For 8 crystals that contain oxygen, the band gaps were calculated with LDA (VWN) using FLEUR MaX-R8.1, and the results are given in the table. The calculations were carried out on structures that had already been relaxed with PBE. The mean atomic mass listed in the table is obtained from the formula alone, not from the calculations.

\begin{tabular}{lrrr}
\hline
crystal & structure & band gap (eV) & mean atomic mass (u) \\
\hline
SnPbSO2 & P4/mmm & 0.000 & 78.0 \\
HfNbIr2O8 & C2/m & 0.000 & 65.3 \\
In2O3 & Ia-3 & 0.798 & 55.5 \\
LaYO3 & P3m1 & 3.902 & 55.2 \\
KTaO3 & cubic perovskite & 2.018 & 53.6 \\
La2TiZnO6 & R-3 & 3.043 & 48.7 \\
GeO2 & P3\_221 & 3.075 & 34.9 \\
SiGeO4 & Cmmm & 2.630 & 27.5 \\
\hline
\end{tabular}

Across the table, a higher mean atomic mass mostly coincides with a smaller band gap. An exception to this tendency is provided by LaYO3 and SiGeO4: LaYO3 has the higher mean atomic mass of the two (55.2 u against 27.5 u), yet its band gap (3.902 eV) is larger than that of SiGeO4 (2.630 eV).